**Point defects in crystals that contain sulfur: density of states near the Fermi level and substitution energy**

The table lists the density of states near the Fermi level and substitution energy of 8 point defects in crystals that contain sulfur, all calculated with PBEsol in SIESTA.

```json
[
  {"crystal": "TlNi2S2", "crystal structure": "I4/mmm", "defect": "Sn-doped, cell of 25 atoms", "DOS within 0.4 eV of the Fermi level (states/eV per atom)": 0.8, "substitution energy (eV)": 1.524},
  {"crystal": "PdS", "crystal structure": "NiAs type", "defect": "As-doped, +2% biaxial strain in the (0001) plane, cell of 36 atoms", "DOS within 0.4 eV of the Fermi level (states/eV per atom)": 0.6, "substitution energy (eV)": 0.087},
  {"crystal": "Ga2FeS4", "crystal structure": "–", "defect": "Sb-doped, sheet, cell of 28 atoms", "DOS within 0.4 eV of the Fermi level (states/eV per atom)": 0.4, "substitution energy (eV)": 0.921},
  {"crystal": "FeCu2GeS4", "crystal structure": "I-42m", "defect": "Ga-doped, cell of 32 atoms", "DOS within 0.4 eV of the Fermi level (states/eV per atom)": 0.4, "substitution energy (eV)": -0.946},
  {"crystal": "Ta3NbS8", "crystal structure": "–", "defect": "As-doped, sheet, cell of 36 atoms", "DOS within 0.4 eV of the Fermi level (states/eV per atom)": 0.6, "substitution energy (eV)": 2.404},
  {"crystal": "Cd2SnSeS2", "crystal structure": "I4mm", "defect": "Al-doped, cell of 30 atoms", "DOS within 0.4 eV of the Fermi level (states/eV per atom)": 0.1, "substitution energy (eV)": -1.167},
  {"crystal": "In2FeS4", "crystal structure": "spinel", "defect": "Br-doped, cell of 28 atoms", "DOS within 0.4 eV of the Fermi level (states/eV per atom)": 0.4, "substitution energy (eV)": -0.147},
  {"crystal": "Cu3AsS4", "crystal structure": "P-43m", "defect": "Cd-doped, cell of 32 atoms", "DOS within 0.4 eV of the Fermi level (states/eV per atom)": 0.4, "substitution energy (eV)": -0.371}
]
```

Sorting the table by density of states near the Fermi level shows the substitution energy increasing for the most part. Sn-doped TlNi2S2 and As-doped Ta3NbS8 do not fit the pattern. With 0.8 states/eV per atom, Sn-doped TlNi2S2 has a higher density of states near the Fermi level than As-doped Ta3NbS8 with 0.6 states/eV per atom, yet the substitution energy of Sn-doped TlNi2S2 (1.524 eV) is lower than that of As-doped Ta3NbS8 (2.404 eV). The substitution energy ranges from -1.167 eV for Al-doped Cd2SnSeS2 to 2.404 eV for As-doped Ta3NbS8. The defects are neutral, and their energies refer to atoms exchanged with the pure elements.